Computed minimum direct gaps of crystals that contain magnesium

Here we turn to 6 crystals that contain magnesium. Their minimum direct gaps, as listed in the table, come from calculations with SCAN performed in VASP. The structures used here are those obtained from a preceding relaxation with PBEsol. The column for mean atomic mass stands apart from the others, being derived from the formula rather than calculated.

\begin{tabular}{lrrr}
\hline
crystal & structure & mean atomic mass (u) & minimum direct gap (eV) \\
\hline
MgTiAl2O6 & P4/mmm & 22.2 & 1.08 \\
MgZn3O4 & P3m1 & 35.6 & 1.60 \\
Mg2SiSnP4 & I-4 & 39.9 & 1.95 \\
Mg2TeS & P3m1 & 52.1 & 2.08 \\
MgZrAl2O6 & P4/mmm & 26.5 & 3.10 \\
MgTiB2O6 & R-3 & 19.0 & 3.43 \\
\hline
\end{tabular}

In this set, knowing the minimum direct gap of a crystal says little about its mean atomic mass.